**Birefringence and volume per atom of crystals that contain iodine**

The birefringence and volume per atom of 16 crystals that contain iodine were calculated with PBE in Quantum ESPRESSO, and the results are collected in the following table.

<table>
<tr><th>crystal</th><th>birefringence, extraordinary less ordinary index</th><th>volume per atom (Å³)</th></tr>
<tr><td>K4IF3 (Pm-3m)</td><td>0.0000</td><td>29.713</td></tr>
<tr><td>Li2ICl (P4/mmm)</td><td>-0.0403</td><td>22.738</td></tr>
<tr><td>TlI (zinc blende)</td><td>0.0000</td><td>62.503</td></tr>
<tr><td>KIO3 (R3m)</td><td>-0.1333</td><td>18.869</td></tr>
<tr><td>CsI (CsCl type)</td><td>0.0000</td><td>50.700</td></tr>
<tr><td>LaI3 (P6_3/m)</td><td>0.1344</td><td>41.322</td></tr>
<tr><td>RbIO3 (R3m)</td><td>-0.1355</td><td>19.998</td></tr>
<tr><td>NaI (rock salt)</td><td>0.0000</td><td>34.865</td></tr>
<tr><td>LaIO (P4/nmm)</td><td>-0.2653</td><td>29.363</td></tr>
<tr><td>Mg2PI (P3m1)</td><td>-0.0608</td><td>25.671</td></tr>
<tr><td>Ca3PI3 (Pm-3m)</td><td>0.0000</td><td>34.022</td></tr>
<tr><td>AgI (rock salt)</td><td>0.0000</td><td>29.164</td></tr>
<tr><td>Ba2IBrF2 (P4mm)</td><td>-0.0474</td><td>28.734</td></tr>
<tr><td>RbI (rock salt)</td><td>0.0000</td><td>52.462</td></tr>
<tr><td>CsLiI2 (P-3m1)</td><td>0.0513</td><td>41.094</td></tr>
<tr><td>Cs2IBr (P4/mmm)</td><td>0.0057</td><td>46.358</td></tr>
</table>

The birefringence and the volume per atom tend to rise together: where the birefringence is higher, the volume per atom is usually larger too. CsLiI2 and TlI go against this tendency. CsLiI2 has the higher birefringence (0.0513 against 0.0000), yet its volume per atom is smaller: 41.094 Å³ against 62.503 Å³. Averaging the volume per atom over the 3 crystals that contain oxygen gives 22.743 Å³, compared with 38.411 Å³ for the rest.